Table of crystals that contain oxygen with their density, volume per atom and band gap

Each row of the table belongs to one of 10 crystals that contain oxygen and shows its density, volume per atom and band gap, as VASP calculates them with r2SCAN.

| crystal | structure | density (g/cm³) | volume per atom (Å³) | band gap (eV) |
|---|---|---|---|---|
| Ba2NbRuO6 | P4/mmm | 7.0 | 13.397 | 0.000 |
| Mg6Si2SO | C2/m | 2.3 | 17.764 | 0.222 |
| HgPt3O6 | Cmmm | 12.2 | 12.037 | 0.287 |
| W3MoO12 | Pmm2 | 6.2 | 14.034 | 0.667 |
| LaSO | Cmce | 5.3 | 19.496 | 1.865 |
| CaV2O6 | C2/m | 3.1 | 14.208 | 3.138 |
| ZrTiO4 | P2_12_12 | 4.9 | 11.404 | 3.152 |
| Sr2H3NO6 | P-62m | 3.6 | 11.169 | 3.195 |
| TaNbAl2O8 | Pnc2 | 6.3 | 10.028 | 3.427 |
| GaHO2 | P2_13 | 5.7 | 7.508 | 3.438 |

The smallest band gap belongs to Ba2NbRuO6 (0.000 eV), the largest band gap to GaHO2 (3.438 eV). The band gap and the volume per atom tend to move in opposite directions: a larger band gap usually comes with a smaller volume per atom. LaSO runs against this tendency: its band gap is larger than that of Ba2NbRuO6 (1.865 eV against 0.000 eV), yet its volume per atom is larger (19.496 Å³ against 13.397 Å³). Calculations of this kind do not show whether all of these crystals can be made, and some of them exist only on paper.